**A table of films that contain gallium: ionisation energy and minimum direct gap**

Using HSEsol in VASP, we calculated the ionisation energy and minimum direct gap of 14 films that contain gallium, and the results are collected in the table below. Each structure had first been relaxed with PBE, a separate method from that used for the calculations themselves.

\begin{tabular}{lrrrr}
\hline
crystal & crystal structure & film & ionisation energy (eV) & minimum direct gap (eV) \\
\hline
GaInSbAs(100) & Pmm2 & 19.7 Å & 4.999 & 0.73 \\
Ga4BiSbP2(11-20) & – & 8 Å, Bi at the surface & 5.030 & 1.67 \\
GaInSb2(11-20) & R3m & 4.5 Å & 5.311 & 1.85 \\
Ga4SbAsP2(11-20) & – & 8 Å, As at the surface & 5.580 & 1.94 \\
AlGa2Sb3(100) & Imm2 & 4.4 Å & 5.434 & 1.96 \\
GaCuSe2(110) & I-42d & 8.0 Å & 5.961 & 1.96 \\
Ga4InAs5(100) & Imm2 & 4.1 Å & 5.724 & 2.24 \\
AlGaSbAs(11-20) & P3m1 & 4.2 Å & 5.847 & 2.29 \\
GaInAs2(11-20) & R3m & 4.2 Å & 5.665 & 2.36 \\
GaCuS2(110) & I-42d & 7.6 Å & 6.219 & 2.49 \\
GaAlAs2(11-20) & R3m & 4.1 Å & 5.934 & 2.54 \\
LiGaTe2(110) & I-42d & 9.1 Å & 6.207 & 2.68 \\
ScAlGaN3(010) & Imm2 & 6.6 Å & 5.175 & 3.03 \\
MgAlGaO4(11-20) & R3m & 6.3 Å & 7.366 & 4.05 \\
\hline
\end{tabular}

As a loose trend, the minimum direct gap is larger in those crystals whose ionisation energy is higher. One pair that breaks the pattern is GaCuSe2(110) and ScAlGaN3(010). Although GaCuSe2(110) has a higher ionisation energy (5.961 eV, compared with 5.175 eV for ScAlGaN3(010)), its minimum direct gap is smaller (1.96 eV, compared with 3.03 eV).